Crystals of space group Pm-3m: maximum atomic spin moments

Calculations with HSE06 in VASP give the maximum atomic spin moments of the 8 crystals of space group Pm-3m shown in the table. Structural relaxation was carried out separately, with PBEsol, prior to these calculations. The mean atomic mass is not a result of the calculations. It follows directly from the chemical formula.

| crystal | max. spin moment of an atom (μB) | mean atomic mass (u) |
|---|---|---|
| Gd3InN | 7.0 | 120.1 |
| Nd3InN | 2.9 | 112.3 |
| Ca3VSe4 | 2.7 | 60.9 |
| Cr3GaP | 3.2 | 51.3 |
| Ti3CrN4 | 2.7 | 31.5 |
| EuB6 | 6.7 | 31.0 |
| Ca3VO4 | 2.6 | 29.4 |
| CeB6 | 0.9 | 29.3 |

Crystals with a higher mean atomic mass tend to have a larger maximum atomic spin moment as well. An exception: Ca3VSe4 has a higher mean atomic mass than EuB6 (60.9 u and 31.0 u), but the maximum atomic spin moment of Ca3VSe4, 2.7 μB, is smaller than that of EuB6, 6.7 μB. Although the mean atomic mass of Ti3CrN4 (31.5 u) nearly equals that of EuB6 (31.0 u), the maximum atomic spin moment differs clearly, 2.7 μB for Ti3CrN4 and 6.7 μB for EuB6. The maximum atomic spin moment ranges from 0.9 μB for CeB6 to 7.0 μB for Gd3InN.